Below, 11 films with (001) faces are listed together with their electron affinity, ionisation energy and band gap. All values were obtained from calculations with r2SCAN in VASP 6.6.1. Relaxation of the crystal structures had been carried out with PBEsol before these calculations.

| crystal | crystal structure | film | electron affinity (eV) | ionisation energy (eV) | band gap (eV) |
|---|---|---|---|---|---|
| PbTe(001) | rock salt | 16.1 Å | 3.6 | 4.643 | 1.077 |
| PtSb2(001) | Pa-3 | 12.9 Å | 4.6 | 4.755 | 0.186 |
| AlN(001) | rock salt | 6.1 Å | 1.3 | 5.030 | 3.703 |
| MgO(001) | rock salt | 12.6 Å | 1.2 | 5.475 | 4.323 |
| HfO2(001) | I4_1/amd | 13.1 Å | 2.1 | 6.152 | 4.096 |
| TaNO(001) | C2/m | 19.2 Å | 4.3 | 6.260 | 1.995 |
| AlGaInN3(001) | P2_1 | 9.8 Å | 4.3 | 6.340 | 2.043 |
| CaTiO3(001) | Pnma | 10.7 Å | 3.2 | 6.439 | 3.190 |
| SnO2(001) | rutile | 9.6 Å | 5.8 | 6.853 | 1.076 |
| TiO2(001) | P2_1/c | 4.9 Å | 4.6 | 7.817 | 3.176 |
| GeO2(001) | rutile | 5.8 Å | 5.7 | 8.607 | 2.877 |

Among the crystals listed, MgO(001) has the largest band gap, at 4.323 eV, and PtSb2(001) the smallest, at 0.186 eV. Crystals with a larger electron affinity tend to have a smaller band gap. The tendency is not followed by TiO2(001) and PbTe(001). Although the electron affinity of TiO2(001) is larger (4.6 eV against 3.6 eV), its band gap is larger than that of PbTe(001) (3.176 eV against 1.077 eV). The 7 crystals that contain oxygen have a mean band gap of 2.962 eV, against 1.752 eV for the remaining ones.